This page lists the density and minimum direct gap of 13 crystals of space group Pm that contain oxygen. I calculated all values with PBE in VASP.

```json
[
  {"crystal": "SrZrHfPbO6", "density (g/cm³)": 7.514, "minimum direct gap (eV)": 3.4},
  {"crystal": "La3YO6", "density (g/cm³)": 6.269, "minimum direct gap (eV)": 4.0},
  {"crystal": "TaNbAs2O10", "density (g/cm³)": 4.955, "minimum direct gap (eV)": 1.6},
  {"crystal": "HfTiSi2O8", "density (g/cm³)": 5.782, "minimum direct gap (eV)": 1.8},
  {"crystal": "Mg2Al2GaInO8", "density (g/cm³)": 4.491, "minimum direct gap (eV)": 2.7},
  {"crystal": "Cd2SeSO8", "density (g/cm³)": 4.659, "minimum direct gap (eV)": 2.4},
  {"crystal": "Al2GaInCd2O8", "density (g/cm³)": 5.810, "minimum direct gap (eV)": 1.0},
  {"crystal": "Zr3TiSe2O6", "density (g/cm³)": 5.141, "minimum direct gap (eV)": 1.1},
  {"crystal": "ZrMoO5", "density (g/cm³)": 4.511, "minimum direct gap (eV)": 1.3},
  {"crystal": "Mg2AlGaIn2O8", "density (g/cm³)": 5.059, "minimum direct gap (eV)": 2.3},
  {"crystal": "SrZrSnPbO6", "density (g/cm³)": 6.891, "minimum direct gap (eV)": 2.7},
  {"crystal": "LaY3O6", "density (g/cm³)": 5.745, "minimum direct gap (eV)": 4.0},
  {"crystal": "KLiH2O2", "density (g/cm³)": 1.650, "minimum direct gap (eV)": 3.0}
]
```

I see no clear relation between minimum direct gap and density in this table.